We used MACE 0.3.16 with MACE-MPA-0 to calculate the density and volume per atom of 10 crystals of space group C2/m. The table shows the values. The mean atomic mass is not a calculated result. It follows from the formula.

```
crystal    density (g/cm³)  mean atomic mass (u)  volume per atom (Å³)
CrFe3                 7.97                  54.9                 11.43
Nb3Mo4                9.46                  94.6                 16.62
Rh2Ru5               11.99                 101.6                 14.07
Fe4NiPtB6             8.89                  45.2                  8.43
Ni2Rh3               10.80                  85.2                 13.11
LuAlS3                4.71                  59.6                 21.00
Zr3GeO8               5.30                  39.5                 12.38
HfTaSi4               8.50                  78.6                 15.35
Cd2Pb3Se5             7.47                 124.1                 27.60
Sc4AlN5               4.21                  27.7                 10.93
```

Crystals with a larger volume per atom mostly have a higher mean atomic mass as well. LuAlS3 and Rh2Ru5 go against this tendency. The volume per atom of LuAlS3 is larger (21.00 Å³ against 14.07 Å³), yet its mean atomic mass is lower (59.6 u against 101.6 u). The largest volume per atom in the table is that of Cd2Pb3Se5, 27.60 Å³. The smallest is that of Fe4NiPtB6, 8.43 Å³.